Calculated values of density of states near the Fermi level and mean nearest-neighbour distance for crystals that contain molybdenum

We calculate the density of states near the Fermi level and mean nearest-neighbour distance of 13 crystals that contain molybdenum with SCAN in VASP, and the table below gives the results. We add the mean atomic mass from the formula. It is not a result of the calculations.

| crystal | DOS within 0.2 eV of the Fermi level (states/eV per atom) | mean atomic mass (u) | mean nearest-neighbour distance (Å) |
|---|---|---|---|
| Ta2Mo3 (C2/m) | 0.52 | 130 | 2.70 |
| WMo3 (P2/m) | 0.51 | 118 | 2.72 |
| WMo7 (Im-3m) | 0.47 | 107 | 2.72 |
| NiMo3 (Cu3Au type) | 0.77 | 87 | 2.72 |
| Al2Ru3Mo3 (R32) | 0.69 | 81 | 2.48 |
| Nb3Al2Mo3 (R32) | 0.93 | 78 | 2.60 |
| CoMo (CsCl type) | 0.81 | 77 | 2.59 |
| TaMoN2 (P-6m2) | 0.44 | 76 | 2.20 |
| Mo2B (I4/mcm) | 0.64 | 68 | 2.37 |
| TiMo2N (P4/nmm) | 0.56 | 63 | 2.21 |
| ZrMo3N4 (P2/m) | 0.44 | 54 | 2.18 |
| NbMoCN (Pmm2) | 0.14 | 54 | 2.20 |
| NbMoC2 (Pmm2) | 0.62 | 53 | 2.21 |

Crystals with a larger mean nearest-neighbour distance mostly have a higher mean atomic mass as well. The tendency does not hold for WMo7 and Ta2Mo3. Although WMo7 has the larger mean nearest-neighbour distance of the two, 2.72 Å against 2.70 Å, its mean atomic mass of 107 u is lower than the 130 u of Ta2Mo3. We find nearly the same mean nearest-neighbour distance for Ta2Mo3 and NiMo3, 2.70 Å and 2.72 Å, while their values of mean atomic mass, 130 u and 87 u, differ clearly.